This page gives calculated effective hole mass and volume per atom for 6 crystals of four elements. The calculations were done in VASP at the r2SCAN level. Unlike the other columns, the mean atomic mass needs no calculation beyond the formula.

```
crystal     structure  hole mass (mₑ)  volume per atom (Å³)  mean atomic mass (u)
LaSc2AlO6       P-3m1           1.278                  13.1                 35.18
Si2GePbO8        P3m1           2.321                  21.1                 38.67
Zn3Be2TeS4        R3m           0.368                  19.1                 47.00
Al8Sb4As3P         C2           0.280                  25.6                 59.91
ZnCd2Te2Se       Imm2           0.216                  30.8                104.06
Pb4Te2SeS        P3m1           0.692                  39.3                149.38
```

The volume per atom ranges from 13.1 Å³ for LaSc2AlO6 up to 39.3 Å³ for Pb4Te2SeS. On the whole, the mean atomic mass and the volume per atom go up together: a higher mean atomic mass tends to come with a larger volume per atom. Zn3Be2TeS4 and Si2GePbO8 go the other way. Although the mean atomic mass of Zn3Be2TeS4 (47.00 u) is higher than that of Si2GePbO8 (38.67 u), the volume per atom of Zn3Be2TeS4 (19.1 Å³) is smaller than that of Si2GePbO8 (21.1 Å³).

Keep in mind that these calculations say nothing about whether every crystal here can be made. Some are known only on paper.